Density of states near the Fermi level, work function and surface energy computed for films with (110) faces that contain copper

This table contains calculated values of the density of states near the Fermi level, work function and surface energy for 11 films with (110) faces that contain copper. The calculations were made with PBEsol in VASP.

```
crystal         crystal structure    film  DOS within 0.2 eV of the Fermi level (states/eV per atom)  work function (eV)  surface energy (J/m²)
CuTe(110)               rock salt   9.5 Å                                                       0.47               4.670                   0.63
Ga2Cu(110)           antifluorite   4.1 Å                                                       0.40               4.492                   1.03
ScInCu2(110)              Heusler  11.2 Å                                                       0.54               4.103                   1.51
ScZrCu2(110)               P4/mmm   6.8 Å                                                       1.15               3.669                   1.58
TiAl2Cu(110)               P4/mmm   8.1 Å                                                       0.58               4.243                   1.58
Al2CuIr(110)                 Cmme   6.4 Å                                                       0.49               4.829                   1.83
Zr2Cu(110)                   C2/m   9.0 Å                                                       1.17               3.402                   1.88
TiCu2AgW(110)                I4mm   3.8 Å                                                       1.18               4.232                   1.89
Cu(110)                       fcc   5.1 Å                                                       0.36               4.559                   1.90
Al5Cu3Ru2(110)               C2/m  11.9 Å                                                       0.39               4.560                   1.93
HfTiCuRu(110)                P4mm   8.8 Å                                                       0.90               4.234                   2.04
```

The density of states near the Fermi level mostly decreases as the work function increases. This does not hold for Al2CuIr(110) and Cu(110). The work function of Al2CuIr(110) is larger, 4.829 eV against 4.559 eV, while its density of states near the Fermi level is higher, 0.49 states/eV per atom against 0.36 states/eV per atom. A work function of 4.829 eV is calculated for Al2CuIr(110), the largest value in the table. The smallest, 3.402 eV, belongs to Zr2Cu(110). Despite almost equal values of work function, 4.243 eV for TiAl2Cu(110) and 4.232 eV for TiCu2AgW(110), the density of states near the Fermi level is 0.58 states/eV per atom for the one and 1.18 states/eV per atom for the other.